Calculations with PBE in VASP gave the distance to the site's neighbours, density of states near the Fermi level and change in volume per atom of 10 point defects in crystals that contain titanium, which are listed in the table.

```
crystal,crystal structure,defect,mean distance to neighbours (Å),DOS within 0.4 eV of the Fermi level (states/eV per atom),change in volume (%)
TiTaSi2,R-3m,14.3% Zr,2.656,0.536,0.946
TiSi,Pnma,25% Sc,2.716,0.507,5.077
HfTiSi2,P2_1/m,25% Al,2.695,0.452,3.280
HfTiH4,R-3m,"V-doped, cell of 24 atoms",1.903,0.440,-1.492
HfTi2N3,P-3m1,"Se-doped, cell of 24 atoms",2.464,0.430,6.148
Ti3CN2,P-3m1,8.33% Mo,2.174,0.363,0.351
LiTiO2,P4/mmm,"H-doped, cell of 32 atoms",2.159,0.344,0.518
TiCrO4,Cmmm,"V-doped, cell of 24 atoms",1.906,0.322,-0.998
HfTi2C3,P-3m1,"Na-doped, cell of 24 atoms",2.371,0.280,0.428
Ti4WC5,R-3m,8.33% Nb,2.196,0.278,0.704
```

At the two ends of the range of change in volume per atom stood Se-doped HfTi2N3 with 6.148 % and V-doped HfTiH4 with -1.492 %. A larger distance to the site's neighbours tended to go with a larger change in volume per atom in this table. HfTiSi2 with 25% Al and Se-doped HfTi2N3 did not fit this. The distance to the site's neighbours of HfTiSi2 with 25% Al was larger (2.695 Å against 2.464 Å), but its change in volume per atom, 3.280 %, was smaller than the 6.148 % of Se-doped HfTi2N3.